The table below lists the effective hole mass and band gap of 10 crystals that contain phosphorus, all calculated with LDA in ABINIT 10.8.3. The crystal structures were relaxed beforehand with PBEsol, not with the method used for these values.

```
crystal,hole mass (mₑ),band gap (eV)
GaP (zinc blende),0.2,1.4
Al2GaAsP2 (I-4m2),0.2,1.4
GaAlP2 (I-42d),0.3,1.5
B4P3N (P-43m),0.3,0.6
Al3AsP2 (P3m1),0.3,1.2
B4PN3 (P-43m),0.4,1.6
Ga3P2N (Cmc2_1),0.5,1.5
KAg2PS4 (I-42m),0.6,1.1
Li3P (P6_3/mmc),0.7,0.6
K2TaPO6 (Fm-3m),1.3,2.8
```

We see no clear connection between the effective hole mass and the band gap in these crystals.